**Shear modulus and longitudinal speed of sound of crystals of space group C2/m that contain germanium**

We begin with a table of 12 crystals of space group C2/m that contain germanium and their shear modulus and longitudinal speed of sound. The values come from calculations with PET-OMat-S, carried out in UPET.

```
crystal      shear modulus (GPa)  longitudinal speed of sound (km/s)
Ge6Te2Se3S                  24.8                                 3.3
Ge3Pb                       23.4                                 3.5
Pt6SiGe3                    54.3                                 4.1
Co2NiPtGe8                  26.9                                 4.3
Pt6Si3Ge                    65.1                                 4.4
HfGeN2                      70.6                                 4.9
MnGeS2                      36.0                                 5.1
MnCr3Co4Ge4                 68.7                                 5.6
Ge3C                        62.1                                 5.6
SiGe                        52.6                                 6.1
W2MoSi4Ge2                 143.2                                 6.4
W3MoSi6Ge2                 148.7                                 6.5
```

There is a tendency in the table for the longitudinal speed of sound to be higher where the shear modulus is higher. The tendency is not without exceptions. Compare HfGeN2 with SiGe: the shear modulus of HfGeN2, 70.6 GPa, is higher than the 52.6 GPa of SiGe, and yet the longitudinal speed of sound of HfGeN2, 4.9 km/s, is lower than that of SiGe, 6.1 km/s. Of all the crystals listed, W3MoSi6Ge2 has the highest longitudinal speed of sound, at 6.5 km/s. The lowest longitudinal speed of sound belongs to Ge6Te2Se3S, at 3.3 km/s. The 3 crystals that contain platinum have a mean longitudinal speed of sound of 4.3 km/s, while the others average 5.2 km/s.